Elastic constant C13, Debye temperature, maximum zone-centre phonon frequency without LO shift and density in crystals of space group R3m

For 11 crystals of space group R3m, elastic constant C13, Debye temperature, maximum zone-centre phonon frequency without LO shift and density were calculated with PBEsol, using GPAW. The results are collected below.

| crystal | C13 (GPa) | elastic Debye temperature (K) | max. phonon at Γ, no LO shift (cm⁻¹) | density (g/cm³) |
|---|---|---|---|---|
| Ti2Pt2SiGe | 113.6 | 347.6 | 325.6 | 9.57 |
| CdZnS2 | 47.3 | 272.5 | 325.2 | 4.60 |
| ZnCdSe2 | 39.4 | 219.7 | 211.9 | 5.55 |
| KPO3 | 4.0 | 192.1 | 1240.7 | 2.30 |
| VGaC2 | 110.9 | 498.5 | 801.7 | 4.97 |
| Ge4TeSe3 | 30.1 | 270.0 | 143.4 | 5.91 |
| Ba2HF3 | 35.7 | 282.0 | 804.3 | 4.69 |
| GeSnTeSe | 29.9 | 243.1 | 165.3 | 6.30 |
| BeCdSeS | 45.3 | 295.0 | 580.2 | 4.69 |
| MgZnSe2 | 35.6 | 250.0 | 294.3 | 4.25 |
| ZnSiN2 | 97.0 | 666.2 | 1000.4 | 4.82 |

- Crystals with higher elastic constants C13 mostly have higher Debye temperatures as well.
- The trend does not always hold. ZnCdSe2 has a higher elastic constant C13 than Ge4TeSe3 (39.4 GPa against 30.1 GPa), yet its Debye temperature is lower: 219.7 K compared with 270.0 K.
- Splitting the table by whether the crystals contain selenium gives a mean elastic constant C13 of 36.1 GPa for those 5 and 68.1 GPa for the others.
- No crystal in the table exceeds the elastic constant C13 of Ti2Pt2SiGe, 113.6 GPa, and none falls below that of KPO3, 4.0 GPa.